**Calculated transverse speed of sound, heat capacity at 300 K, entropy at 298 K and minimum direct gap of crystals that contain bromine**

The following table holds calculated transverse speed of sound, heat capacity at 300 K, entropy at 298 K and minimum direct gap for 10 crystals that contain bromine. The calculations used PBEsol and were run in Quantum ESPRESSO 7.5.

```
crystal   structure  transverse speed of sound (km/s)  isobaric heat capacity at 300 K (J/(K·mol of atoms))  entropy at 298 K (J/(K·mol of atoms))  minimum direct gap (eV)
Cs3BrCl2      P-3m1                             1.509                                                    27                                   53.4                     4.56
Rb2IBr       P4/mmm                             1.302                                                    26                                   57.7                     3.92
Na2IBr       P4/mmm                             1.699                                                    26                                   47.5                     3.73
K2IBr        P4/mmm                             1.526                                                    26                                   51.5                     4.04
Rb2BrCl      P4/mmm                             1.549                                                    26                                   51.4                     4.33
AgBr      rock salt                             1.247                                                    26                                   51.6                     2.57
Na4Br3Cl      Pm-3m                             2.049                                                    26                                   41.9                     4.25
NaBr      rock salt                             1.940                                                    26                                   43.2                     4.06
SrBr2      fluorite                             1.659                                                    26                                   46.8                     4.34
BaBr2      fluorite                             1.519                                                    26                                   49.1                     4.67
```

Crystals with a higher transverse speed of sound tend to have a lower entropy at 298 K, though not without exception. Cs3BrCl2 and AgBr depart from this pattern. The transverse speed of sound is higher for Cs3BrCl2 (1.509 km/s) than for AgBr (1.247 km/s), yet the entropy at 298 K of Cs3BrCl2, at 53.4 J/(K·mol of atoms), is higher than the 51.6 J/(K·mol of atoms) found for AgBr. Along Na2IBr 1.699 km/s, K2IBr 1.526 km/s, Rb2IBr 1.302 km/s, where a single element moves down its group, the transverse speed of sound drops at every step.